**Table of volume per atom, maximum zone-centre phonon frequency without LO shift, formation energy and density of states near the Fermi level for crystals that contain palladium**

I ran PW91 calculations in SIESTA 5.4.2 for 9 crystals that contain palladium. The table gives their volume per atom, maximum zone-centre phonon frequency without LO shift, formation energy and density of states near the Fermi level.

\begin{tabular}{lrrrr}
\hline
crystal & volume per atom (Å³) & max. phonon at Γ, no LO shift (cm⁻¹) & formation energy (eV/atom) & DOS within 0.2 eV of the Fermi level (states/eV per atom) \\
\hline
Ni3Pd (Cmmm) & 12.02 & 271.18 & 0.07 & 1.672 \\
FePd (CsCl type) & 14.22 & 138.51 & 0.02 & 1.414 \\
AuPd3 (Cu3Au type) & 15.97 & 191.17 & -0.04 & 1.263 \\
Li2InPd (F-43m) & 16.66 & 378.61 & -0.50 & 0.380 \\
LuZnAlPd (F-43m) & 17.38 & 217.44 & -0.65 & 0.405 \\
ScZnAlPd (F-43m) & 16.26 & 259.97 & -0.71 & 0.427 \\
LaPd2As2 (P4/mmm) & 20.44 & 193.38 & -0.84 & 0.367 \\
LuPdGe (P6\_3mc) & 19.30 & 198.94 & -0.88 & 0.696 \\
Y4AlPd4Bi (P4/m) & 22.32 & 193.86 & -0.91 & 0.570 \\
\hline
\end{tabular}

Maximum zone-centre phonon frequency without LO shift and density of states near the Fermi level don't seem to be related here in any clear way. The maximum zone-centre phonon frequency without LO shift ranges from 138.51 cm⁻¹ for FePd to 378.61 cm⁻¹ for Li2InPd.